Below, 13 crystals of space group P4/mmm that contain nitrogen are compared by their elastic constant C33, lattice parameter a, bulk modulus and elastic constant C11, each calculated with r2SCAN as implemented in VASP.

| crystal | C33 (GPa) | a (Å) | bulk modulus (GPa) | C11 (GPa) |
|---|---|---|---|---|
| TiNbN2 | 656.9 | 3.069 | 309.5 | 510 |
| TiMoN2 | 602.9 | 3.022 | 323.1 | 469 |
| ZrTaCN | 575.0 | 3.227 | 295.7 | 558 |
| ZrHfCN | 556.8 | 3.260 | 261.0 | 522 |
| Zr2CN | 523.4 | 3.289 | 248.6 | 490 |
| ZrTiCN | 495.7 | 3.206 | 259.9 | 527 |
| BaTaNO2 | 448.1 | 4.104 | 204.7 | 380 |
| Sc3AlN4 | 418.8 | 3.138 | 216.9 | 449 |
| ScAlN2 | 409.9 | 3.049 | 231.8 | 502 |
| ScInN2 | 316.8 | 3.238 | 198.0 | 396 |
| Mg3BN3 | 291.3 | 3.077 | 126.5 | 300 |
| Y2PN | 242.6 | 3.768 | 111.0 | 220 |
| La2PN | 192.8 | 4.052 | 92.2 | 162 |

The bulk modulus and the elastic constant C33 tend to rise together, with a higher bulk modulus generally accompanied by a higher elastic constant C33. Still, there are departures from the trend, such as ScAlN2 and BaTaNO2. Here ScAlN2 has the higher bulk modulus, at 231.8 GPa against 204.7 GPa, while its elastic constant C33 is lower, at 409.9 GPa against 448.1 GPa. The mean bulk modulus is 297.5 GPa among the 3 crystals that contain titanium and 198.6 GPa among the rest.

These calculations cannot show whether all of the crystals here can be made, and a few of them exist only on paper so far.